We calculate the defect formation energy and gap between filled and empty levels of 6 point defects in crystals that contain germanium. We use PBE+D3(BJ) and run the calculations in CP2K. The table below shows the results.

| crystal | crystal structure | defect | defect formation energy (eV) | gap between filled and empty levels (eV) |
|---|---|---|---|---|
| SiGeO4 | C222_1 | O vacancy (site 2 of 2), cell of 23 atoms | 3.78 | 4.45 |
| SiGe3O8 | C2 | Ge interstitial, cell of 25 atoms | 1.62 | 2.44 |
| GeSnSe3S | P3m1 | Se-on-Sn antisite, cell of 24 atoms | 1.11 | 0.02 |
| GeSn3Se6S2 | P-3m1 | H interstitial, cell of 37 atoms | 0.46 | 0.00 |
| GeSb2Te2S2 | – | Te-on-S antisite (3-fold site), sheet, cell of 28 atoms | 0.41 | 0.28 |
| GeSn2Se6 | C2/m | Ge-on-Se antisite (next to 1 Ge and 2 Sn), cell of 27 atoms | 0.24 | 0.00 |

The defect formation energy of the O vacancy in SiGeO4 is 3.78 eV. This is the highest value here. The lowest value belongs to the Ge-on-Se antisite in GeSn2Se6, at 0.24 eV. As a rule, a larger gap between filled and empty levels comes with a higher defect formation energy. The rule is a tendency, not a law. An exception is the Te-on-S antisite in GeSb2Te2S2 against the Se-on-Sn antisite in GeSnSe3S: the Te-on-S antisite in GeSb2Te2S2 has the larger gap between filled and empty levels of the two (0.28 eV against 0.02 eV), yet its defect formation energy of 0.41 eV is lower than that of the Se-on-Sn antisite in GeSnSe3S (1.11 eV). Group the crystals. Those that contain selenium (3 of them) average 0.60 eV in defect formation energy. The remaining ones average 1.94 eV. All defects here are neutral, and we take their energies for atoms exchanged with the pure elements.